## Outward shift of the neighbours and defect formation energy in point defects in crystals that contain sodium

Using UPET and PET-OMat-S+D3(BJ), I worked out the outward shift of the neighbours and defect formation energy of 9 point defects in crystals that contain sodium. The results are gathered in the table.

```
crystal,crystal structure,defect,mean outward shift of neighbours (Å),defect formation energy (eV)
Na2Sr2CS,P-6,"Na vacancy (6-fold site), cell of 35 atoms",-0.001,0.360
Na3Bi,P6_3/mmc,"Na vacancy, cell of 23 atoms",-0.086,0.451
NaSnSb,P6_3mc,"Sn-on-Na antisite, cell of 24 atoms",-0.046,1.340
Na4Ag4Te2SeS,I4mm,"Na vacancy (next to 4 Ag, 1 Se and 4 Te), cell of 23 atoms",-0.015,1.961
KNaCl2,P4/mmm,"Na vacancy, cell of 31 atoms",0.252,3.328
NaLiTa2O6,R3,"Na vacancy, cell of 39 atoms",0.012,4.104
NaNbO3,R-3,"Na vacancy, cell of 39 atoms",0.053,4.125
NaBr,R-3m,"Br vacancy, +1.5% biaxial strain in the (111) plane, cell of 31 atoms",0.149,4.215
Na2SeO4,Fddd,"Na vacancy, cell of 27 atoms",0.115,5.217
```

The outward shifts of the neighbours range from −0.086 Å for the Na vacancy in Na3Bi up to 0.252 Å for the Na vacancy in KNaCl2. I see a general tendency for the defect formation energy to be higher when the outward shift of the neighbours is larger. It is a tendency, not a law. The tendency does not hold for the Na vacancy in Na2Sr2CS compared with the Sn-on-Na antisite in NaSnSb. Although the outward shift of the neighbours of the Na vacancy in Na2Sr2CS is larger (−0.001 Å against −0.046 Å), its defect formation energy, 0.360 eV, is lower than the 1.340 eV of the Sn-on-Na antisite in NaSnSb. I treat the defects as neutral and quote their energies for atoms exchanged with the pure elements.